6 point defects in crystals that contain bismuth, defect formation energy and gap between filled and empty levels. All values calculated with LDA in GPAW.

```
crystal    crystal structure                                                             defect  defect formation energy (eV)  gap between filled and empty levels (eV)
TlBiTeSe                 R3m                                Te-on-Se antisite, cell of 28 atoms                         0.356                                       0.3
ScBiTeSeS                  –  Te-on-S antisite (next to 2 Bi and 4 Sc), sheet, cell of 20 atoms                         1.293                                       0.6
BiSb3Te6                   –                  Te vacancy (site 6 of 6), sheet, cell of 19 atoms                         1.307                                       0.3
BiSbTe3                    –                                Sb vacancy, sheet, cell of 19 atoms                         1.540                                       0.0
CuBiSeO               P4/nmm                                        O vacancy, cell of 31 atoms                         3.782                                       0.2
YBiTeO2                 I4mm                                        Y vacancy, cell of 24 atoms                         8.771                                       0.0
```

Similar defect formation energy, different gap between filled and empty levels: the Te-on-S antisite in ScBiTeSeS (1.293 eV, 0.6 eV) and the Te vacancy in BiSb3Te6 (1.307 eV, 0.3 eV). The table shows a tendency toward a smaller gap between filled and empty levels in crystals with a higher defect formation energy. Compare the Te-on-S antisite in ScBiTeSeS and the Te-on-Se antisite in TlBiTeSe: defect formation energy 1.293 eV against 0.356 eV, gap between filled and empty levels 0.6 eV against 0.3 eV. Here the higher defect formation energy comes with a gap between filled and empty levels that is larger. Crystals that contain selenium (3 of them) average 0.4 eV in gap between filled and empty levels. The remaining crystals average 0.1 eV.

The energies given are for neutral defects, with the pure elements as the source and sink of exchanged atoms.